**Computed maximum atomic spin moment and gap between filled and empty levels for point defects in crystals that contain oxygen**

The following table contains calculated values of the maximum atomic spin moment and gap between filled and empty levels for 15 point defects in crystals that contain oxygen. The calculations were performed in GPAW 26.7.0 with LDA.

```
crystal     crystal structure                                               defect  max. spin moment of an atom (μB)  gap between filled and empty levels (eV)
SiGeN2O                    Cm  N vacancy (next to 2 Ge and 1 Si), cell of 29 atoms                              0.12                                     0.160
Mg2NbAlO6                  R3                           Ge-doped, cell of 40 atoms                              0.18                                     0.069
ZrO2                 P4_2/nmc                           Bi-doped, cell of 24 atoms                              0.18                                     0.073
MgZn2O3                    Cm           Zn vacancy (site 2 of 4), cell of 23 atoms                              0.23                                     0.000
CdH2O2                      –                                       7.14% P, sheet                              0.24                                     0.000
In2Si2O7                 C2/m                                              7.14% N                              0.26                                     0.279
BaAu2O4                I4_1/a                         Au vacancy, cell of 27 atoms                              0.27                                     0.000
MgZnO2                  P-4m2                           Ag-doped, cell of 32 atoms                              0.32                                     0.097
GeSnO4                   Cmmm                         Ge vacancy, cell of 23 atoms                              0.34                                     0.000
Sr3ZrTi2O9              P-3m1                         Ti vacancy, cell of 29 atoms                              0.35                                     0.000
ZnCdSn2O6                  R3                           Cu-doped, cell of 40 atoms                              0.61                                     0.000
SiO2                 P4_2/mnm                           Nb-doped, cell of 24 atoms                              0.71                                     0.469
Sr2TiMnO6                I4/m                  Mn-on-Ti antisite, cell of 40 atoms                              2.53                                     0.210
CrClO                       –                  Cl vacancy, sheet, cell of 23 atoms                              2.94                                     0.517
Mg2Zn3O5                   Cm                           Mn-doped, cell of 30 atoms                              4.11                                     0.032
```

From these data, no systematic connection between maximum atomic spin moment and gap between filled and empty levels can be identified. For the 3 crystals in the table that contain silicon, the mean gap between filled and empty levels amounts to 0.303 eV. The remaining crystals average 0.083 eV.